**Computed static permittivity and mean nearest-neighbour distance of selected crystals that contain nitrogen**

For 7 crystals that contain nitrogen, the static permittivity and mean nearest-neighbour distance were calculated with PBEsol, using the unnamed plane-wave code, and are listed in the table.

| crystal | static relative permittivity | mean nearest-neighbour distance (Å) |
|---|---|---|
| Sc2InN3 (P-3m1) | 45.00 | 2.246 |
| GaAlN2 (R-3m) | 30.14 | 2.054 |
| ScAlN2 (R3m) | 11.24 | 1.947 |
| AlGa4InN6 (Cm) | 10.74 | 1.942 |
| ScAl2N3 (P3m1) | 10.77 | 1.921 |
| NaPN2 (I-42d) | 9.80 | 1.833 |
| B3P2N (Cmc2_1) | 9.43 | 1.708 |

The mean nearest-neighbour distance is largest for Sc2InN3 and smallest for B3P2N, with values of 2.246 Å and 1.708 Å. On the whole, the static permittivity and the mean nearest-neighbour distance rise together: a higher static permittivity mostly goes with a larger mean nearest-neighbour distance. The trend does not hold for ScAl2N3 and AlGa4InN6. Although ScAl2N3 has a higher static permittivity (10.77 versus 10.74), its mean nearest-neighbour distance is smaller, at 1.921 Å compared with 1.942 Å.